## Volume per atom and minimum direct gap of crystals of space group P4/mmm that contain oxygen

What follows are the calculated volume per atom and minimum direct gap of 14 crystals of space group P4/mmm that contain oxygen. The method was r2SCAN, and the program was the unnamed code. The mean atomic mass is not a computed result. It follows directly from each formula.

| crystal | volume per atom (Å³) | mean atomic mass (u) | minimum direct gap (eV) |
|---|---|---|---|
| LiZr2BiO6 | 13.8 | 49 | 2.876 |
| LuYSc2O6 | 12.6 | 45 | 3.007 |
| Si3GeO8 | 8.0 | 24 | 1.905 |
| BaSrO2 | 19.4 | 64 | 2.638 |
| La2YAl3O9 | 10.6 | 39 | 4.083 |
| LiHf2BiO6 | 13.5 | 67 | 2.990 |
| RbKNb2O6 | 13.0 | 41 | 1.939 |
| Na2Si2O5 | 9.6 | 20 | 3.228 |
| Ba2NbAlO6 | 12.9 | 49 | 1.142 |
| Ti2SiPbO6 | 11.8 | 43 | 2.027 |
| Ba2SrTi3O9 | 12.5 | 43 | 2.388 |
| KScHf2O6 | 13.2 | 54 | 2.413 |
| Zn3CdO4 | 10.7 | 47 | 2.175 |
| WTeO6 | 13.5 | 51 | 1.368 |

The volume per atom spans a range from 8.0 Å³ for Si3GeO8 to 19.4 Å³ for BaSrO2. There is a clear tendency here. The volume per atom is usually larger when the mean atomic mass is higher.

The tendency does not hold for Zn3CdO4 and RbKNb2O6. Of the two, Zn3CdO4 has the higher mean atomic mass, at 47 u compared with 41 u. But its volume per atom of 10.7 Å³ is smaller than the 13.0 Å³ of RbKNb2O6. One more pair runs against the pattern, KScHf2O6 and LiZr2BiO6. Of the two, KScHf2O6 has the higher mean atomic mass, 54 u against 49 u. Its volume per atom is still smaller, at 13.2 Å³ compared with 13.8 Å³ for LiZr2BiO6.